What follows is a table of ionisation energy and minimum direct gap for 11 sheets that contain oxygen, computed with VASP 6.6.1 at the rev-vdW-DF2 level.

| crystal | form | ionisation energy (eV) | minimum direct gap (eV) |
|---|---|---|---|
| GeO | 2 layers | 5.194 | 1.6 |
| Tl4O3 | single layer | 4.795 | 1.3 |
| SnO | 5 layers | 4.412 | 1.8 |
| WO2 | single layer | 6.689 | 1.9 |
| CdH2O2 | 3 layers | 4.492 | 1.8 |
| Tl2O | 4 layers | 4.857 | 0.8 |
| ZnCdH4O4 | single layer | 4.356 | 2.1 |
| AlHO2 | 2 layers | 5.772 | 4.1 |
| LiHO | single layer | 5.258 | 3.7 |
| Pb3SO6 | single layer | 6.192 | 2.9 |
| AgNO2 | 2 layers | 6.724 | 1.6 |

There is no evident connection between the minimum direct gap and the ionisation energy of the crystals listed here. The ionisation energy ranges from 4.356 eV for ZnCdH4O4 up to 6.724 eV for AgNO2.